We calculated the volume per atom and density of 9 crystals that contain nitrogen with r2SCAN in VASP and give the results in the table. The mean atomic mass is not a calculated result. It follows directly from the formula.

| crystal | structure | volume per atom (Å³) | density (g/cm³) | mean atomic mass (u) |
|---|---|---|---|---|
| TaN | WC type | 11 | 15 | 97.5 |
| Ta2N3 | Pnma | 10 | 13 | 80.8 |
| Ga2PN | R3m | 16 | 5 | 46.1 |
| GaN | P6_3mc | 11 | 6 | 41.9 |
| GaN | Fmm2 | 14 | 5 | 41.9 |
| MoN2 | P4/mbm | 9 | 8 | 41.3 |
| Sr2MoNO6 | I4/m | 12 | 5 | 38.1 |
| GaAl3N4 | Cm | 11 | 4 | 25.8 |
| H7NF4 | R3c | 8 | 2 | 8.1 |

The density ranges from 2 g/cm³ for H7NF4 up to 15 g/cm³ for TaN. Sorting by density roughly sorts by mean atomic mass as well, in the same direction. One case against the tendency: MoN2 has a density of 8 g/cm³ and Ga2PN one of 5 g/cm³, but the mean atomic mass of MoN2 (41.3 u) is lower than that of Ga2PN (46.1 u). Although Ga2PN has heavier atoms than MoN2, it is the less dense crystal. Each atom in Ga2PN occupies 16 Å³, while in MoN2 it occupies 9 Å³. With density equal to mean atomic mass divided by volume per atom, that accounts for the result.